The effective hole mass and minimum direct gap of 13 crystals that contain zirconium were calculated with PBE in SIESTA and are listed below. Structures: relaxed with PBEsol before these calculations. Mean atomic mass: taken from the formula, not from the calculations.

| crystal | structure | hole mass (mₑ) | minimum direct gap (eV) | mean atomic mass (u) |
|---|---|---|---|---|
| Zr3HfO8 | R-3m | 0.7 | 3.752 | 48 |
| CaZrAl2O6 | R32 | 1.0 | 3.721 | 28 |
| BaZrAl2O6 | R32 | 1.1 | 3.109 | 38 |
| ZrTi3O8 | Pmm2 | 1.4 | 2.979 | 30 |
| Sc2ZrPbO6 | I-42m | 1.4 | 2.695 | 48 |
| ZrSnPb2O6 | P4mm | 0.7 | 2.592 | 72 |
| Sc2ZrPbO6 | R32 | 2.7 | 2.341 | 48 |
| ZrHfSn2Pb4O12 | Amm2 | 0.7 | 2.300 | 76 |
| ZrHfGeO6 | P3m1 | 1.0 | 2.299 | 49 |
| BaZrAl2O6 | P4/mmm | 0.8 | 2.145 | 38 |
| ZrTiO4 | R-3m | 0.6 | 1.885 | 34 |
| ZrTi2GeO8 | I-4m2 | 1.8 | 1.700 | 32 |
| ZrGe2SnO6 | Amm2 | 1.2 | 1.614 | 45 |

The largest minimum direct gap belongs to Zr3HfO8, at 3.752 eV. The smallest belongs to ZrGe2SnO6, at 1.614 eV. Sorting by minimum direct gap gives no clear order in the effective hole mass.

It remains open from these calculations whether all of these crystals can be made. Some of them are known only on paper.